### Results for point defects in crystals that contain gold: defect formation energy, maximum shift of a host atom and density of states near the Fermi level

Listed here are the defect formation energy, maximum shift of a host atom and density of states near the Fermi level of 16 point defects in crystals that contain gold. Each value was computed with PBEsol in the unnamed code.

<table>
<tr><th>crystal</th><th>crystal structure</th><th>defect</th><th>defect formation energy (eV)</th><th>max. shift of a host atom (Å)</th><th>DOS within 0.4 eV of the Fermi level (states/eV per atom)</th></tr>
<tr><td>CuAu5Sn6</td><td>R-3</td><td>Au vacancy (site 3 of 3), cell of 23 atoms</td><td>0.66</td><td>0.16</td><td>0.36</td></tr>
<tr><td>Fe6AuPt</td><td>P4/mmm</td><td>Fe vacancy (next to 8 Fe and 4 Pt), cell of 31 atoms</td><td>1.75</td><td>0.03</td><td>1.04</td></tr>
<tr><td>Ba3Zn2Au2P4</td><td>P-3m1</td><td>P-on-Au antisite, cell of 33 atoms</td><td>0.98</td><td>0.09</td><td>0.22</td></tr>
<tr><td>ThAu</td><td>Cmcm</td><td>H interstitial, +1.5% biaxial strain in the (001) plane, cell of 25 atoms</td><td>-0.92</td><td>0.13</td><td>0.95</td></tr>
<tr><td>Hf2Au</td><td>I4/mmm</td><td>Au vacancy, −0.75% biaxial strain in the (001) plane, cell of 26 atoms</td><td>0.93</td><td>0.05</td><td>0.54</td></tr>
<tr><td>SrGa2Au2</td><td>P4/nmm</td><td>Ga vacancy (5-fold site), cell of 29 atoms</td><td>1.33</td><td>0.28</td><td>0.45</td></tr>
<tr><td>LaCuAuGe2</td><td>I-4m2</td><td>Cu vacancy, cell of 24 atoms</td><td>0.65</td><td>0.03</td><td>0.32</td></tr>
<tr><td>Y3Au4</td><td>R-3</td><td>Y vacancy, cell of 27 atoms</td><td>0.78</td><td>1.40</td><td>0.68</td></tr>
<tr><td>Mg4Ag3Au</td><td>Im-3m</td><td>Mg-on-Au antisite, cell of 64 atoms</td><td>1.14</td><td>0.11</td><td>0.28</td></tr>
<tr><td>La2AuPt3Si4</td><td>Amm2</td><td>N interstitial, cell of 31 atoms</td><td>0.18</td><td>0.21</td><td>0.39</td></tr>
<tr><td>Th3Au4</td><td>R-3</td><td>Au vacancy (site 3 of 3), cell of 27 atoms</td><td>2.09</td><td>0.43</td><td>1.00</td></tr>
<tr><td>Cu2AuSn3</td><td>C2/m</td><td>N interstitial, cell of 25 atoms</td><td>2.26</td><td>0.39</td><td>0.35</td></tr>
<tr><td>K2AuBr4</td><td>P4/mmm</td><td>Au vacancy, cell of 27 atoms</td><td>0.27</td><td>0.39</td><td>0.23</td></tr>
<tr><td>CuAuSn2</td><td>P3m1</td><td>Sn vacancy (site 2 of 6), cell of 35 atoms</td><td>1.41</td><td>0.06</td><td>0.36</td></tr>
<tr><td>AgAu2Pt3</td><td>Amm2</td><td>B interstitial, cell of 37 atoms</td><td>-0.01</td><td>0.12</td><td>0.47</td></tr>
<tr><td>Li2AuP</td><td>P6_3/mmc</td><td>Au vacancy, +1.2% biaxial strain in the (0001) plane, cell of 71 atoms</td><td>0.76</td><td>0.24</td><td>0.09</td></tr>
</table>

The N interstitial in Cu2AuSn3 has the highest defect formation energy in the table, 2.26 eV. The H interstitial in ThAu has the lowest defect formation energy, -0.92 eV. In this table, the density of states near the Fermi level does not clearly track the defect formation energy.

All defects here are neutral. The energies refer to exchange of atoms with the pure elements.